The table below gives the lattice parameter c and Debye temperature of 12 crystals of space group P31m that contain nitrogen, calculated with r2SCAN in the unnamed code.

```
crystal     c (Å)  elastic Debye temperature (K)
Al3Ga2InN6   5.19                          678.8
Al6AsN5      5.19                          783.4
Al2Ga3InN6   5.19                          646.8
Al3GaIn2N6   5.31                          608.1
AlGa3In2N6   5.33                          552.3
Ga6PN5       5.37                          588.7
Sc6AsN5      5.41                          445.0
In5BN6       5.43                          451.9
ScAl2In3N6   5.44                          500.9
AlIn5N6      5.60                          433.6
GaIn5N6      5.63                          414.2
ScIn5N6      5.67                          390.7
```

If we sort the table by Debye temperature, Al6AsN5 comes out on top with 783.4 K and ScIn5N6 at the bottom with 390.7 K. Here lattice parameter c and Debye temperature tend to go in opposite directions: where the lattice parameter c is larger, the Debye temperature is mostly lower. The tendency does not hold everywhere. Take ScAl2In3N6 and Sc6AsN5: ScAl2In3N6 has the larger lattice parameter c, 5.44 Å against 5.41 Å, but its Debye temperature of 500.9 K is higher than the 445.0 K of Sc6AsN5. The 7 crystals that contain aluminium have a mean Debye temperature of 600.6 K. For the others the mean is 458.1 K.